Change in volume per atom and density of states near the Fermi level of point defects in crystals that contain nitrogen

This table gathers calculated values of the change in volume per atom and density of states near the Fermi level for 6 point defects in crystals that contain nitrogen. All of them come from PBEsol calculations run in GPAW.

| crystal | crystal structure | defect | change in volume (%) | DOS within 0.4 eV of the Fermi level (states/eV per atom) |
|---|---|---|---|---|
| In4Sb3N | P-4m2 | 25% Cd | -1.7 | 0.226 |
| ZrNbN2 | Pmma | 25% O | 0.4 | 0.309 |
| TaW2N3 | Amm2 | 16.7% C, −1.5% biaxial strain in the (100) plane | -0.5 | 0.336 |
| Ca2N | R-3m | 25% C | 4.8 | 0.409 |
| NbMoCN | P3m1 | 25% Sb | 5.1 | 0.432 |
| ZrN | NiAs type | 25% P | 11.3 | 0.442 |

Among all entries, ZrN with 25% P shows the highest density of states near the Fermi level and In4Sb3N with 25% Cd the lowest density of states near the Fermi level, with values of 0.442 states/eV per atom and 0.226 states/eV per atom respectively. Comparing the columns shows that a higher density of states near the Fermi level mostly accompanies a larger change in volume per atom, even if the pattern has exceptions. Not every pair fits the tendency. The change in volume per atom of ZrNbN2 with 25% O (0.4 %) is larger than that of TaW2N3 with 16.7% C (-0.5 %), but the density of states near the Fermi level of ZrNbN2 with 25% O, 0.309 states/eV per atom, is lower than the 0.336 states/eV per atom found for TaW2N3 with 16.7% C.